# Table of change in volume per atom and distance to the site's neighbours for point defects in crystals that contain chlorine

This file holds change in volume per atom and distance to the site's neighbours for 10 point defects in crystals that contain chlorine. The values come from PET-OMat-S calculations run in UPET.

```
crystal     crystal structure                                                                 defect  change in volume (%)  mean distance to neighbours (Å)
Cu4BrCl3                 P3m1                                                                 25% Mg                  7.06                           2.8051
AlCuNCl                  P3m1                                                               11.1% Zn                  1.69                           2.0034
Rb2ZnNiCl6              P-3m1                                             Cs-doped, cell of 30 atoms                  1.32                           3.6937
AgCl                     R-3m      Cd-doped, −3% biaxial strain in the (111) plane, cell of 32 atoms                  1.29                           2.6709
Cu3TeS3Cl                  Cm  Se-doped, +0.5% biaxial strain in the (11-20) plane, cell of 32 atoms                  0.29                           2.3724
K2PdCl4                P4/mmm   Ba-doped, +0.75% biaxial strain in the (001) plane, cell of 28 atoms                  0.03                           3.2051
Li6CoCl8                Fm-3m                                             Zn-doped, cell of 30 atoms                 −0.43                           2.4902
CsCaCl3                  Cmmm                       16.7% Y, −1.5% biaxial strain in the (110) plane                 −0.62                           2.6499
TlCl                rock salt                                             Mg-doped, cell of 32 atoms                 −2.78                           2.5974
RbClO3                    R3m                                                               14.3% Sr                 −3.16                           2.8096
```

In this table, the distance to the site's neighbours says little about the change in volume per atom. The largest distance to the site's neighbours belongs to Cs-doped Rb2ZnNiCl6 (3.6937 Å). The smallest distance to the site's neighbours belongs to AlCuNCl with 11.1% Zn (2.0034 Å).